# The minimum direct gaps of crystals of space group P-3m1

We calculated the minimum direct gaps of 11 crystals of space group P-3m1 with evGW0@r2SCAN, using VASP 6.6.1, and collect the results here. The structures used here come from an earlier relaxation with r2SCAN. The column with the mean atomic mass needs no calculation, since it follows from the formula.

| crystal | mean atomic mass (u) | minimum direct gap (eV) |
|---|---|---|
| KIrS2 | 73.86 | 2.389 |
| Hf2CN4 | 60.72 | 3.863 |
| Ca2MgS3 | 33.44 | 5.590 |
| LaYAl2O6 | 37.78 | 5.776 |
| Hf2GeN4 | 69.38 | 1.416 |
| LaScAl2O6 | 33.38 | 5.955 |
| Ca2MgTe3 | 81.21 | 4.064 |
| LaAl2BiO6 | 49.78 | 4.113 |
| Ca2MgSe3 | 56.90 | 4.502 |
| LiIrS2 | 65.82 | 2.197 |
| NaIrS2 | 69.83 | 2.240 |

Crystals with a larger minimum direct gap mostly have a lower mean atomic mass, though the trend is not strict. One exception is Ca2MgTe3, with a minimum direct gap of 4.064 eV and a mean atomic mass of 81.21 u, compared with LiIrS2, with a minimum direct gap of 2.197 eV and a mean atomic mass of 65.82 u. Its minimum direct gap is larger, but its mean atomic mass is higher. A second exception is KIrS2 against Hf2GeN4: KIrS2 has the larger minimum direct gap (2.389 eV against 1.416 eV), yet its mean atomic mass of 73.86 u is higher than the 69.38 u of Hf2GeN4.